# Calculated minimum direct gap, formation energy and mean nearest-neighbour distance of crystals of space group R3m

Using GPAW 26.7.0 with MS2, minimum direct gap, formation energy and mean nearest-neighbour distance were computed for 10 crystals of space group R3m, and these values make up the table below. The mean atomic mass is not a calculated result: it follows directly from the formula.

```
crystal  mean atomic mass (u)  minimum direct gap (eV)  formation energy (eV/atom)  mean nearest-neighbour distance (Å)
Cd2TeSe                 107.8                    0.549                     -0.4736                                 2.69
CuAgCl2                  60.6                    0.401                     -0.3023                                 2.36
Ga2CS                    45.9                    1.397                     -0.0234                                 2.09
MgCdSeS                  61.9                    2.128                     -1.0260                                 2.50
RbClO3                   33.8                    5.694                     -0.6667                                 1.82
KNbS3                    45.6                    1.615                     -1.0660                                 2.50
CsClO3                   43.3                    5.782                     -0.6843                                 1.86
KNbO3                    36.0                    3.570                     -2.6021                                 2.06
Al2AsP                   40.0                    2.610                     -0.6755                                 2.39
KClO3                    24.5                    5.597                     -0.6560                                 1.78
```

If the rows are compared pairwise, the one with the higher mean atomic mass usually has the smaller minimum direct gap. MgCdSeS runs against this trend. Its mean atomic mass is higher than that of Ga2CS (61.9 u against 45.9 u), yet its minimum direct gap is larger (2.128 eV against 1.397 eV). The minimum direct gap ranges from 0.401 eV for CuAgCl2 up to 5.782 eV for CsClO3. Averaged over the 4 crystals that contain oxygen, the minimum direct gap comes to 5.161 eV, compared with 1.450 eV for the rest.